# Crystals that contain titanium: density of states near the Fermi level and c-axis phonon-limited resistivity at 300 K

Below are PBEsol results for 13 crystals that contain titanium. The calculations were run in the unnamed code and give the density of states near the Fermi level and c-axis phonon-limited resistivity at 300 K of each crystal.

| crystal | structure | DOS within 0.2 eV of the Fermi level (states/eV per atom) | c-axis phonon-limited resistivity at 300 K (μΩ cm) |
|---|---|---|---|
| TiTaV2Ge2 | P4mm | 0.449 | 40.0 |
| TiAlNiRu | P4mm | 0.359 | 44.5 |
| Ti2AlC | P6_3/mmc | 0.336 | 33.4 |
| Ti2TaMo3 | P4/mmm | 1.486 | 24.5 |
| Ti2InN | P6_3/mmc | 0.557 | 32.1 |
| TiGeSb | P4/nmm | 0.426 | 60.6 |
| Ti3C2 | P-3m1 | 0.625 | 66.8 |
| TiTaAl6 | P4/mmm | 0.277 | 19.3 |
| TiNbC2 | I4_1/amd | 0.286 | 25.7 |
| TiMo7 | P4/mmm | 0.509 | 6.8 |
| TiAl | I4_1/amd | 0.557 | 22.5 |
| Ti5Cu3 | P4/mmm | 0.808 | 43.0 |
| Ti2AlC | R3m | 0.349 | 71.2 |

The density of states near the Fermi level of Ti2TaMo3 is the highest in this set, at 1.486 states/eV per atom. At the other end, TiTaAl6 has a density of states near the Fermi level of 0.277 states/eV per atom. No clear trend links the c-axis phonon-limited resistivity at 300 K to the density of states near the Fermi level here.